**Computed distance to the site's neighbours and change in volume per atom for point defects in crystals that contain zinc**

For 8 point defects in crystals that contain zinc, the distance to the site's neighbours and change in volume per atom were calculated with PBEsol using Quantum ESPRESSO 7.5, and the results are given in the table.

| crystal | crystal structure | defect | mean distance to neighbours (Å) | change in volume (%) |
|---|---|---|---|---|
| LiZnSb | P6_3mc | 12.5% S | 2.863 | -2.046 |
| Zn11Co2 | I-43m | Ga-doped, cell of 26 atoms | 2.705 | 0.474 |
| V4Zn5 | I4/mmm | 6.67% In | 2.698 | 2.118 |
| Mg6ZnS7 | R-3m | 16.7% Al | 2.502 | -0.405 |
| ZnIn2Se4 | I-4 | Ga-doped, +0.75% biaxial strain in the (001) plane, cell of 35 atoms | 2.459 | 0.770 |
| Cu2ZnSnS4 | I-42m | 25% Mn | 2.336 | 3.094 |
| ZnCdAsI | R3m | Cu-doped, cell of 28 atoms | 2.306 | -1.372 |
| Sc2ZnO4 | R3m | Ti-doped, cell of 28 atoms | 2.089 | -0.861 |

The change in volume per atom and the distance to the site's neighbours do not appear to be related in any systematic way here. The distance to the site's neighbours is largest for LiZnSb with 12.5% S (2.863 Å) and smallest for Ti-doped Sc2ZnO4 (2.089 Å).